**Calculated lattice parameter c and formation energy for crystals of space group Cc that contain nitrogen**

For 9 crystals of space group Cc that contain nitrogen, the lattice parameter c and formation energy given below were obtained from SevenNet-0 calculations performed in SevenNet. Unlike the other quantities, the mean atomic mass is obtained from the formula rather than from the calculations.

| crystal | c (Å) | mean atomic mass (u) | formation energy (eV/atom) |
|---|---|---|---|
| Ge3Sn3N8 | 6.3546 | 49.0 | 0.0921 |
| Ge2SnN4 | 6.1133 | 45.7 | 0.0850 |
| GaIn3N4 | 6.6355 | 58.8 | -0.0558 |
| GaIn2N3 | 6.5531 | 56.9 | -0.1078 |
| Ge2SiN4 | 5.8207 | 32.8 | -0.3838 |
| Ge2N2O | 5.9588 | 37.9 | -0.5577 |
| Si3Ge3N8 | 5.8210 | 29.6 | -0.6232 |
| Zr2SiN4 | 5.7761 | 38.1 | -1.2684 |
| TiSiN2O | 5.1224 | 24.0 | -1.7666 |

In most cases, the mean atomic mass is higher where the lattice parameter c is larger. Si3Ge3N8 and Zr2SiN4 depart from this tendency. Si3Ge3N8 has the larger lattice parameter c (5.8210 Å against 5.7761 Å), yet its mean atomic mass (29.6 u) is lower than that of Zr2SiN4 (38.1 u). Averaged over the 4 crystals that contain silicon, the lattice parameter c is 5.6350 Å. For the remaining crystals, the mean is 6.3231 Å. Among the entries, the largest lattice parameter c belongs to GaIn3N4, at 6.6355 Å, and the smallest to TiSiN2O, at 5.1224 Å.